### Calculated density, mean nearest-neighbour distance, formation energy and density of states near the Fermi level of crystals of space group P4/mmm

We calculated the density, mean nearest-neighbour distance, formation energy and density of states near the Fermi level for 7 crystals of space group P4/mmm with r2SCAN in VASP. The results are given in the table.

| crystal | density (g/cm³) | mean nearest-neighbour distance (Å) | formation energy (eV/atom) | DOS within 0.2 eV of the Fermi level (states/eV per atom) |
|---|---|---|---|---|
| Ta3Si5 | 9.500 | 2.7203 | 0.1734 | 0.7 |
| In6Ni | 7.550 | 2.8195 | −0.0275 | 0.5 |
| AlInAu6 | 15.575 | 2.8664 | −0.1462 | 0.3 |
| Sc2GaAg | 5.705 | 2.9351 | −0.4956 | 0.8 |
| La6SnPb | 7.410 | 3.5662 | −0.5182 | 1.3 |
| ZrHfSi2 | 6.984 | 2.6850 | −0.6757 | 0.2 |
| KSrNb2O6 | 5.234 | 2.1710 | −3.0341 | 0.2 |

On the whole, the density of states near the Fermi level was higher where the mean nearest-neighbour distance was larger. For AlInAu6 compared with Ta3Si5, the tendency was reversed. The mean nearest-neighbour distance was 2.8664 Å against 2.7203 Å, while the density of states near the Fermi level was 0.3 states/eV per atom against 0.7 states/eV per atom, so AlInAu6 had the larger mean nearest-neighbour distance and still the lower density of states near the Fermi level. In this set, the mean nearest-neighbour distance ranged from 2.1710 Å for KSrNb2O6 to 3.5662 Å for La6SnPb.